**Band gaps for a set of crystals of two elements**

Here we look at 10 crystals of two elements. Their band gaps were calculated in VASP 6.6.1 with HSE06+D3(BJ), and the table below shows the results. The structures entering these calculations come from an earlier relaxation with PBEsol. Unlike the other columns, the mean atomic mass was not calculated but simply follows from the formula of each crystal.

| crystal | structure | band gap (eV) | mean atomic mass (u) |
|---|---|---|---|
| GaP | wurtzite | 2.2 | 50.35 |
| MgO | wurtzite | 5.1 | 20.15 |
| SnC | zinc blende | 1.7 | 65.36 |
| InP | wurtzite | 1.6 | 72.90 |
| SiC | P6_3mc | 3.2 | 20.05 |
| AlSb | Cmcm | 0.0 | 74.37 |
| Si3N4 | P6_3/m | 5.7 | 20.04 |
| CdS | zinc blende | 2.2 | 72.23 |
| GaBi | zinc blende | 0.0 | 139.35 |
| ZnO | wurtzite | 2.5 | 40.69 |

- In mean atomic mass, SiC and Si3N4 hardly differ (20.05 u against 20.04 u). In band gap, however, they do: 3.2 eV for SiC, 5.7 eV for Si3N4.
- As a rule, though not without exceptions, the crystals whose mean atomic mass is higher are those whose band gap is smaller.
- You can see an exception in MgO and SiC: MgO has the higher mean atomic mass of the two, 20.15 u compared with 20.05 u, and still its band gap (5.1 eV) is larger than that of SiC (3.2 eV).